Arsenic-doped crystals: change in volume per atom and substitution energy

UPET calculations at the PET-OMat-S level gave the change in volume per atom and substitution energy of 9 arsenic-doped crystals shown in the table.

```
crystal,crystal structure,defect,change in volume (%),substitution energy (eV)
NbCu3Se4,P-43m,"As-doped, cell of 32 atoms",-0.067,1.345
NiCN2,Cmcm,"As-doped, cell of 32 atoms",4.792,2.699
Zn2SeS,R3m,"As-doped, cell of 28 atoms",1.411,1.909
Cs2Na2TeS,P4mm,"As-doped, cell of 24 atoms",2.147,2.494
Cu2ZnSnS4,I-42m,"As-doped, cell of 32 atoms",0.926,1.240
Pb4Se3S,R-3m,"As-doped, cell of 32 atoms",-0.583,1.428
Si5C3,Pm,"As-doped, cell of 32 atoms",0.664,0.719
Si2Ge,Cm,"As-doped, cell of 24 atoms",0.051,0.262
TaNO,P2_1/c,"As-doped, cell of 48 atoms",3.042,5.848
```

Crystals with a larger change in volume per atom mostly also have a higher substitution energy. One exception is As-doped Si5C3. Its change in volume per atom is larger than that of As-doped Pb4Se3S (0.664 % against -0.583 %), but its substitution energy, 0.719 eV, is lower than that of As-doped Pb4Se3S, 1.428 eV. The substitution energy is highest for As-doped TaNO (5.848 eV) and lowest for As-doped Si2Ge (0.262 eV). The defects are neutral, and their energies are for atoms exchanged with the pure elements.